The density, net spin moment per atom and mean nearest-neighbour distance below are computed values. We got them with PBE in VASP, for 6 crystals that contain indium.

```
crystal      structure  density (g/cm³)  net moment per atom (μB)  mean nearest-neighbour distance (Å)
GdInO3            C2/m             7.11                      1.40                               2.1749
ZrMnInAu          P4mm             9.90                      0.72                               2.8862
MnIn4Ni8Re3      Pm-3m            11.32                      0.44                               2.6031
GaInCuO4           R3m             6.14                      0.14                               1.9984
In2CuSnO6        P-6m2             6.47                      0.11                               2.0387
InFeO3             R32             6.18                      0.00                               2.0489
```

The density runs from 6.14 g/cm³ for GaInCuO4 up to 11.32 g/cm³ for MnIn4Ni8Re3. Now compare the density with the mean nearest-neighbour distance. A higher density mostly comes with a larger mean nearest-neighbour distance. But look at MnIn4Ni8Re3 and ZrMnInAu. MnIn4Ni8Re3 has the higher density, 11.32 g/cm³ against 9.90 g/cm³. Yet its mean nearest-neighbour distance is smaller: 2.6031 Å against 2.8862 Å. Calculations like these do not show if all these crystals can be made. Some of them exist only on paper.